### Crystals that contain mercury, calculated mean nearest-neighbour distance, formation energy and shear modulus

Calculations with r2SCAN in GPAW 26.7.0 were carried out for 12 crystals that contain mercury. The table lists the resulting mean nearest-neighbour distance, formation energy and shear modulus. The mean atomic mass listed was obtained from the formula of each crystal.

| crystal | structure | mean atomic mass (u) | mean nearest-neighbour distance (Å) | formation energy (eV/atom) | shear modulus (GPa) |
|---|---|---|---|---|---|
| Cu2HgCl4 | I-42m | 67.07 | 2.3544 | -0.651 | 2.86 |
| Cu2HgBr4 | I-42m | 92.47 | 2.4888 | -0.552 | 6.14 |
| HgTe | zinc blende | 164.09 | 2.8470 | -0.228 | 13.72 |
| HgCdSe2 | P3m1 | 117.74 | 2.6639 | -0.514 | 13.81 |
| HgCdSe2 | P-4m2 | 117.74 | 2.6612 | -0.516 | 14.27 |
| GaAgHg2Se2S2 | Fmm2 | 100.10 | 2.4383 | -0.424 | 15.35 |
| MgHg2S3 | P3m1 | 86.94 | 2.5138 | -0.719 | 15.99 |
| HgZnTe2 | P3m1 | 130.29 | 2.6969 | -0.371 | 17.95 |
| LiHg | CsCl type | 103.77 | 2.8706 | -0.368 | 18.24 |
| AlCuHg2Se4 | I-4 | 100.95 | 2.4820 | -0.522 | 20.40 |
| Zn3HgTe4 | P3m1 | 113.39 | 2.6654 | -0.462 | 21.23 |
| Zn3HgSe4 | P3m1 | 89.08 | 2.4743 | -0.681 | 23.93 |

The mean nearest-neighbour distance did not follow the shear modulus in any evident way. The shear modulus was highest for Zn3HgSe4 (23.93 GPa) and lowest for Cu2HgCl4 (2.86 GPa). Averaged over the 3 crystals that contain zinc, the shear modulus was 21.04 GPa. For the rest it was 13.42 GPa.